Listed below are 14 indium-doped crystals together with their change in volume per atom and substitution energy. These quantities were computed at the SevenNet-0 level, and SevenNet 0.13.0 was used for all calculations.

```
crystal,crystal structure,defect,change in volume (%),substitution energy (eV)
Nb2SnC,P6_3/mmc,"In-doped, cell of 32 atoms",0.0,0.000
Cd4TeSe2S,P3m1,"In-doped, cell of 32 atoms",0.5,0.152
Cd2HgTe3,Pm,"In-doped, cell of 24 atoms",0.5,0.165
Ir5Sn7,I4mm,"In-doped, cell of 36 atoms",-0.1,0.227
Si3GeSnC3,P3m1,"In-doped, cell of 32 atoms",1.1,0.230
PbTe,rock salt,"In-doped, cell of 32 atoms",-0.7,0.278
Si9Ge,R3m,"In-doped, cell of 30 atoms",1.8,0.564
ZnBe4Pd,F-43m,"In-doped, cell of 24 atoms",3.3,1.040
SiC,Imm2,"In-doped, cell of 30 atoms",3.2,1.356
GeSn3O8,P2,"In-doped, cell of 24 atoms",1.6,1.359
Zr3Cu4Si2,P-62m,"In-doped, cell of 27 atoms",2.0,2.031
GeO2,P4_2/mnm,"In-doped, cell of 24 atoms",5.7,2.525
Mg2ZnCdO4,Cm,"In-doped, cell of 32 atoms",2.6,2.841
Mg2SiO4,spinel,"In-doped, cell of 28 atoms",6.7,5.686
```

The smallest change in volume per atom is obtained for In-doped PbTe, with -0.7 %, and the largest for In-doped Mg2SiO4, with 6.7 %. A tendency for the change in volume per atom to be larger in crystals whose substitution energy is higher can be seen in the table. An exception is found for In-doped PbTe and In-doped Cd4TeSe2S. The substitution energy of In-doped PbTe is higher (0.278 eV against 0.152 eV), yet its change in volume per atom is smaller (-0.7 % against 0.5 %). Averaged over the 4 crystals that contain oxygen, the change in volume per atom is 4.2 %. For the rest of the table, the average is 1.2 %. All defects are neutral, and their energies refer to atoms exchanged with the pure elements.